**Computed values: change in volume per atom and distance to the site's neighbours of point defects in crystals that contain silicon**

Calculations with PBEsol in GPAW gave the change in volume per atom and distance to the site's neighbours of 14 point defects in crystals that contain silicon. These values are collected in the table.

```
crystal      crystal structure                                                               defect  change in volume (%)  mean distance to neighbours (Å)
SiGeO4                    Cmmm                         25% N, +2% biaxial strain in the (001) plane                   2.1                            1.880
SiGe5N8                     Pm                                                               10% In                   3.0                            2.046
Si3Ge                     Cmcm                                            B-doped, cell of 32 atoms                  -2.8                            2.085
CoNiMoSi3                  R3m                                                               25% Fe                   0.2                            2.339
Co3NiSi8                  Cmmm                                                             12.5% Ge                   1.8                            2.350
Si3Ge5                      Cm                                                              16.7% P                  -0.1                            2.421
Si5Ge                     Imm2                                                               10% As                   0.4                            2.432
SiGe                      Imm2  As-doped, +1.2% biaxial strain in the (110) plane, cell of 32 atoms                  -0.3                            2.447
SrSi2                   P4_132                                           Ga-doped, cell of 24 atoms                   0.5                            2.452
BaSi2                   P4_332                                                             12.5% Ga                   1.6                            2.513
SiGe3                     C2/m                                           In-doped, cell of 32 atoms                   1.7                            2.557
Si3Ge3Sn2                   Cm                                                             12.5% As                  -0.7                            2.563
Ti3Co2NiSi3               Amm2                                                             16.7% In                   4.4                            2.618
Os2Si3                    Pbcn                                           Ge-doped, cell of 40 atoms                   0.4                            2.663
```

In change in volume per atom, Ti3Co2NiSi3 with 16.7% In leads the table with 4.4 %. B-doped Si3Ge comes last with -2.8 %. Knowing the change in volume per atom of a crystal in this table says little about its distance to the site's neighbours. Split the table in two. The 3 crystals that contain nickel average 2.1 % in change in volume per atom. The others average 0.5 %.